# Effective hole mass, band gap and effective electron mass, crystals of space group R3m

7 crystals of space group R3m with their effective hole mass, band gap and effective electron mass, calculated with GFN1-xTB in tblite. Structures were relaxed beforehand with PBE.

| crystal | hole mass (mₑ) | band gap (eV) | electron mass (mₑ) |
|---|---|---|---|
| ZrSi6C7 | 1.4 | 0.9 | 4.233 |
| ZrSi4C5 | 1.3 | 1.1 | 4.141 |
| TiSi4C5 | 1.4 | 0.5 | 1.728 |
| Si6PbC7 | 1.6 | 1.5 | 0.540 |
| Si6GeC7 | 0.9 | 2.2 | 0.524 |
| Si13Ge | 0.3 | 0.4 | 0.353 |
| Si9Ge | 0.3 | 0.4 | 0.341 |

The 3 crystals that contain germanium have a mean effective hole mass of 0.5 mₑ, the others 1.4 mₑ. Effective hole mass and effective electron mass tend to rise together in this table. For Si6PbC7 the effective hole mass is larger than for ZrSi4C5 (1.6 mₑ, 1.3 mₑ), but the effective electron mass is smaller (0.540 mₑ, 4.141 mₑ).